Band gaps of crystals that contain oxygen

Below are band gaps of 15 crystals that contain oxygen. None of the values is measured. They were computed in GPAW 26.7.0 with HSE06@PBE. These calculations start from structures relaxed with LDA. The mean atomic mass column needs no calculation. The formula alone fixes it.

| crystal | structure | band gap (eV) | mean atomic mass (u) |
|---|---|---|---|
| HfPbO3 | cubic perovskite | 3.53 | 87 |
| Ag2O | Pn-3m | 1.22 | 77 |
| ZrSnPb2S2O4 | I4/m | 1.67 | 75 |
| HfO2 | fluorite | 5.69 | 70 |
| HfWO5 | Cc | 3.77 | 63 |
| SiSnPbO6 | P2 | 3.31 | 50 |
| TaAlO4 | I-4m2 | 4.14 | 45 |
| ZrGeO4 | Cmmm | 3.33 | 38 |
| ZrSiGe2O8 | Cmm2 | 4.40 | 33 |
| Y2Si3O9 | P6_3/mcm | 6.56 | 29 |
| MgGeO3 | R-3 | 6.07 | 29 |
| SiSnCO6 | P2 | 4.65 | 28 |
| KLi4NbO5 | P-1 | 6.13 | 22 |
| SiO2 | P6_422 | 7.62 | 20 |
| LiNO3 | R-3c | 5.38 | 14 |

Sorting by mean atomic mass roughly reverses the order by band gap. The crystals with a higher mean atomic mass mostly show a smaller band gap. Not every pair fits. For HfO2, the mean atomic mass is 70 u, higher than the 38 u of ZrGeO4. Its band gap of 5.69 eV is larger than the 3.33 eV of ZrGeO4. One more case is Y2Si3O9 against LiNO3. For mean atomic mass, Y2Si3O9 has 29 u and LiNO3 has 14 u. For band gap, Y2Si3O9 has 6.56 eV and LiNO3 has 5.38 eV. Y2Si3O9 thus combines the higher mean atomic mass with the larger band gap. At the top of the band gap range is SiO2, with 7.62 eV. At the bottom is Ag2O, with 1.22 eV.